The density and Fermi velocity in the following table were computed in VASP with rev-vdW-DF2, for 8 crystals of two elements.

<table>
<tr><th>crystal</th><th>density (g/cm³)</th><th>mean Fermi velocity (×10⁵ m/s)</th></tr>
<tr><td>W3Mo (P2/m)</td><td>16.94</td><td>7.30</td></tr>
<tr><td>TaGe (R-3m)</td><td>10.80</td><td>4.92</td></tr>
<tr><td>TaSi (rock salt)</td><td>10.26</td><td>6.46</td></tr>
<tr><td>FeNi (WC type)</td><td>8.67</td><td>3.10</td></tr>
<tr><td>NiO (rock salt)</td><td>6.93</td><td>3.46</td></tr>
<tr><td>NbC (R3m)</td><td>6.74</td><td>3.00</td></tr>
<tr><td>NiSe (zinc blende)</td><td>6.12</td><td>5.25</td></tr>
<tr><td>FeS (NiAs type)</td><td>6.02</td><td>2.66</td></tr>
</table>

The lowest density belongs to FeS, at 6.02 g/cm³. The highest belongs to W3Mo, at 16.94 g/cm³. On the whole, the Fermi velocity tends to be higher where the density is higher. FeNi and NiSe go against this. The density of FeNi is higher (8.67 g/cm³ against 6.12 g/cm³), but its Fermi velocity is lower than that of NiSe (3.10 ×10⁵ m/s against 5.25 ×10⁵ m/s). Compare NiSe and FeS. Their densities are 6.12 g/cm³ and 6.02 g/cm³, nearly equal, but their Fermi velocities are 5.25 ×10⁵ m/s and 2.66 ×10⁵ m/s.